This table collects calculated outward shift of the neighbours and maximum shift of a host atom for 10 point defects in crystals that contain bismuth. All values come from PBE+D3(BJ) calculations carried out in VASP 6.6.1.

| crystal | crystal structure | defect | mean outward shift of neighbours (Å) | max. shift of a host atom (Å) |
|---|---|---|---|---|
| BiTe | P-3m1 | Bi-on-Te antisite (site 3 of 3), cell of 36 atoms | −0.030 | 0.047 |
| BiSb3Te4Se2 | R3m | Sb-on-Se antisite (6-fold site), cell of 30 atoms | 0.036 | 0.096 |
| BiSe | P-3m1 | Se-on-Bi antisite (site 3 of 3), cell of 36 atoms | 0.046 | 0.119 |
| BiSb3Te3Se3 | R3m | Sb-on-Se antisite (next to 3 Bi and 3 Sb), cell of 30 atoms | 0.027 | 0.119 |
| BiSbTe3 | R3m | Sb-on-Te antisite (next to 3 Bi), cell of 35 atoms | −0.125 | 0.139 |
| BiSbSe3 | R3m | Se vacancy (next to 3 Bi), cell of 34 atoms | −0.149 | 0.183 |
| BiTeCl | P6_3mc | Cl vacancy, +1.6% biaxial strain in the (0001) plane, cell of 23 atoms | −0.134 | 0.237 |
| Bi3SbTe6 | R3m | Te vacancy (site 5 of 6), cell of 29 atoms | −0.153 | 0.333 |
| Bi3SbTe5S | Pm | Te vacancy (site 5 of 5), cell of 29 atoms | −0.149 | 0.359 |
| BiI | C2/m | I vacancy (site 2 of 2), cell of 23 atoms | −0.326 | 0.394 |

In this table the largest maximum shift of a host atom belongs to the I vacancy in BiI (0.394 Å) and the smallest to the Bi-on-Te antisite in BiTe (0.047 Å). The maximum shift of a host atom and the outward shift of the neighbours broadly move in opposite directions: where the former is larger, the latter is usually smaller. One exception is the Se-on-Bi antisite in BiSe: its maximum shift of a host atom of 0.119 Å is larger than the 0.047 Å of the Bi-on-Te antisite in BiTe, but its outward shift of the neighbours, 0.046 Å, is larger than that of the Bi-on-Te antisite in BiTe, −0.030 Å. A mean maximum shift of a host atom of 0.129 Å is found for the 4 crystals that contain selenium, and one of 0.252 Å for the remainder.